## Net spin moment per atom, degree of spin polarisation near the Fermi level and density of states near the Fermi level of crystals that contain iron: calculated values

This table holds calculated net spin moment per atom, degree of spin polarisation near the Fermi level and density of states near the Fermi level for 15 crystals that contain iron. The calculations used LAK and were run in VASP 6.6.1. The crystal structures used here had been relaxed beforehand with PBEsol. The mean atomic mass column is derived from the formulas, not from the calculations.

| crystal | structure | net moment per atom (μB) | degree of spin polarisation (%) | DOS within 0.2 eV of the Fermi level (states/eV per atom) | mean atomic mass (u) |
|---|---|---|---|---|---|
| NdFeO3 | cubic perovskite | 1.509 | 78 | 1.3 | 50 |
| FeRhGe | P-62m | 1.020 | 65 | 0.5 | 77 |
| FeNiPdPt | R3m | 1.081 | 65 | 0.8 | 104 |
| Fe4C | Pm-3m | 2.129 | 64 | 0.6 | 47 |
| MnFe3NiPt | Pm | 2.173 | 61 | 0.6 | 79 |
| MnFe3Co2 | P-3m1 | 2.462 | 60 | 0.5 | 57 |
| FeCo2NiB2 | Cm | 0.954 | 60 | 0.6 | 42 |
| CaMnFeBi2 | I-4m2 | 1.259 | 53 | 0.7 | 114 |
| Fe2Co3Pt3 | P-4m2 | 1.627 | 53 | 0.5 | 109 |
| Fe3Pt2Re3 | Amm2 | 0.941 | 29 | 0.8 | 140 |
| Ti2FeTe3Se | Cm | 0.580 | 26 | 0.6 | 88 |
| MnFeAs | P-62m | 1.618 | 25 | 0.4 | 62 |
| MnFeBi2O6 | R3 | 0.774 | 24 | 0.4 | 62 |
| MnFe4Co3 | P4/mmm | 2.464 | 17 | 0.3 | 57 |
| YFeO3 | R-3c | 0.976 | 7 | 0.2 | 39 |

The highest degree of spin polarisation near the Fermi level in the table belongs to NdFeO3 (78 %), the lowest to YFeO3 (7 %). Crystals with a higher density of states near the Fermi level mostly have a higher degree of spin polarisation near the Fermi level as well. Fe3Pt2Re3 does not follow this: its density of states near the Fermi level is higher than that of FeRhGe (0.8 states/eV per atom against 0.5 states/eV per atom), yet its degree of spin polarisation near the Fermi level is lower (29 % against 65 %). Averaged over the 3 crystals that contain nickel, the degree of spin polarisation near the Fermi level is 62 %. For the rest it is 42 %.